The change in volume per atom, density of states near the Fermi level and distance to the site's neighbours of point defects in crystals that contain titanium

Using the unnamed code, the change in volume per atom, density of states near the Fermi level and distance to the site's neighbours of 9 point defects in crystals that contain titanium were calculated with LDA. The results are set out in the table below.

| crystal | crystal structure | defect | change in volume (%) | DOS within 0.4 eV of the Fermi level (states/eV per atom) | mean distance to neighbours (Å) |
|---|---|---|---|---|---|
| Sr2TiNbO6 | P4/mmm | Sn-doped, cell of 40 atoms | 1.7 | 0.22 | 2.01 |
| Zr3HfTiN5 | R3m | 6.67% C | 0.5 | 0.33 | 2.24 |
| Ti6C5N | C2/m | S-doped, cell of 36 atoms | 2.6 | 0.24 | 2.28 |
| TiCoNiSi6 | I4mm | Mn-doped, cell of 36 atoms | 0.3 | 0.41 | 2.30 |
| TiAlCu2 | Heusler | Zr-doped, cell of 32 atoms | 1.5 | 0.44 | 2.65 |
| Ti2Se3S | P3m1 | I-doped, cell of 24 atoms | 3.6 | 0.34 | 2.74 |
| Sr2TiRuO6 | P4/mmm | Ba-doped, cell of 40 atoms | 0.8 | 0.35 | 2.77 |
| Ti2Ga | P6_3/mmc | In-doped, cell of 36 atoms | 1.3 | 1.04 | 2.82 |
| Ti3IrSi4 | Pm | 6.25% Bi | 4.0 | 0.56 | 2.85 |

The distance to the site's neighbours ranges from 2.01 Å for Sn-doped Sr2TiNbO6 to 2.85 Å for Ti3IrSi4 with 6.25% Bi. There is a tendency for distance to the site's neighbours and density of states near the Fermi level to go together: a larger distance to the site's neighbours generally comes with a higher density of states near the Fermi level.

The tendency has exceptions. One is I-doped Ti2Se3S, which has a larger distance to the site's neighbours than Mn-doped TiCoNiSi6 (2.74 Å against 2.30 Å) but a density of states near the Fermi level of 0.34 states/eV per atom, lower than the 0.41 states/eV per atom of Mn-doped TiCoNiSi6. Likewise, Ba-doped Sr2TiRuO6 and Zr-doped TiAlCu2 do not follow the pattern. The distance to the site's neighbours of Ba-doped Sr2TiRuO6 is larger than that of Zr-doped TiAlCu2 (2.77 Å and 2.65 Å respectively), whereas its density of states near the Fermi level is lower (0.35 states/eV per atom against 0.44 states/eV per atom).